### The density, elastic constant C13 and Young's modulus of crystals of space group P-6m2 that contain carbon

The following table holds results for 11 crystals of space group P-6m2 that contain carbon, namely their density, elastic constant C13 and Young's modulus. These were computed with PET-OMat-S in UPET 0.3.1. The mean atomic mass in the table is not a result of the calculations. It follows directly from the chemical formula.

| crystal | density (g/cm³) | mean atomic mass (u) | C13 (GPa) | Young's modulus (GPa) |
|---|---|---|---|---|
| W2MoC3 | 13.15 | 83 | 171.15 | 615.8 |
| NbCr4MoC6 | 7.06 | 39 | 199.56 | 562.0 |
| Nb5C2N3 | 7.74 | 53 | 144.12 | 447.1 |
| TaNb4C2N3 | 9.05 | 62 | 152.15 | 433.0 |
| ZrNb4C2N3 | 7.51 | 53 | 126.57 | 340.7 |
| NbRu4MoC6 | 9.06 | 55 | 182.82 | 330.6 |
| Mn4AlInC2 | 6.76 | 48 | 95.90 | 215.6 |
| Ti4GaBiC2 | 6.83 | 62 | 60.28 | 180.6 |
| Ti4ZnPbC2 | 6.81 | 61 | 54.51 | 176.9 |
| Zr4ZnAlC2 | 5.77 | 60 | 54.14 | 161.3 |
| LiZr4AlC2 | 4.85 | 53 | 23.80 | 84.8 |

The elastic constant C13 mostly follows the Young's modulus, so that a higher Young's modulus tends to come with a higher elastic constant C13. This does not hold for Nb5C2N3 and NbRu4MoC6. Although Nb5C2N3 has the higher Young's modulus of the two (447.1 GPa against 330.6 GPa), its elastic constant C13 is lower, at 144.12 GPa against 182.82 GPa. The elastic constant C13 ranges from 23.80 GPa for LiZr4AlC2 to 199.56 GPa for NbCr4MoC6. If only the 3 crystals that contain molybdenum are considered, the mean elastic constant C13 is 184.51 GPa. The remaining crystals give a mean of 88.93 GPa.